The table below lists the band gaps of 8 crystals that contain yttrium, as calculated with LDA in FLEUR. Before these calculations, the crystal structures had been relaxed with a different method, r2SCAN. The mean atomic mass listed here is derived from the formula, not computed by the workflow.

```
crystal,structure,mean atomic mass (u),band gap (eV)
YMg2PC,P4mm,36.10,0.000
YBi2,Cmcm,168.96,0.000
Y2Sc2GaN5,C2/m,40.75,0.438
YSc2In2N5,Amm2,47.85,0.475
Y2ScInN4,I-4m2,49.20,0.732
YIn2N3,C2/c,60.09,0.889
YScIn2N4,C2/m,52.44,1.800
Y2O3,Ia-3,45.16,3.989
```

No clear connection between the band gap and the mean atomic mass can be seen in these results.